# The density and lattice parameter c of crystals of space group Amm2 that contain carbon

Calculations with GFN1-xTB in tblite 0.8.0 give the density and lattice parameter c for each of the 8 crystals of space group Amm2 that contain carbon in the table.

```
crystal	density (g/cm³)	c (Å)
SiC	2.91	9.38
TiSi3C4	3.30	8.99
Si5SnC2	3.55	10.68
ZrSi3C4	3.72	9.25
Si8GeSn6C	4.55	11.42
Si2Ge3Sn2C	5.03	10.98
HfSi3C4	5.18	9.31
Ti3MoCN3	6.52	8.45
```

The density does not rise or fall with the lattice parameter c in any consistent manner here. The density ranges from 2.91 g/cm³ for SiC to 6.52 g/cm³ for Ti3MoCN3.